Elastic constant C44, minimum optical phonon frequency and shear modulus calculated for crystals of space group Fm-3m

The following table reports calculated elastic constant C44, minimum optical phonon frequency and shear modulus for 12 crystals of space group Fm-3m, obtained with PET-OMAD-S in UPET.

\begin{tabular}{lrrr}
\hline
crystal & C44 (GPa) & min. optical phonon at Γ (cm⁻¹) & shear modulus (GPa) \\
\hline
MgAg6Cl8 & 6.3 & 28.24 & 8.80 \\
Cs2TaBiS6 & 7.6 & -74.89 & 17.59 \\
Cs2NaScF6 & 23.5 & 73.58 & 20.54 \\
Ba2SbPS6 & 30.5 & -119.04 & 37.52 \\
AuPt7 & 55.3 & 87.05 & 41.05 \\
Sr6SnO8 & 47.9 & 70.61 & 51.80 \\
Sr6ZrO8 & 52.8 & 68.77 & 54.99 \\
Sr6HfO8 & 58.1 & 69.38 & 60.09 \\
Mg2FeH6 & 57.3 & 208.79 & 62.41 \\
Sr6TiO8 & 63.3 & 71.64 & 64.51 \\
Ba2YNbO6 & 62.0 & -90.63 & 77.30 \\
K2TaVO6 & 107.5 & -216.19 & 120.17 \\
\hline
\end{tabular}

Of all entries, the shear modulus is highest for K2TaVO6, at 120.17 GPa, and lowest for MgAg6Cl8, at 8.80 GPa. A higher shear modulus is, for most of the crystals, accompanied by a higher elastic constant C44. This trend is not without exceptions. Sr6SnO8 has a higher shear modulus than AuPt7 (51.80 GPa against 41.05 GPa), yet its elastic constant C44 is lower (47.9 GPa against 55.3 GPa). For the 6 crystals that contain oxygen, we obtain a mean shear modulus of 71.48 GPa, while the rest average 31.32 GPa. Imaginary phonon frequencies appear in the table as negative values. A structure with even one of them is not stable in this form.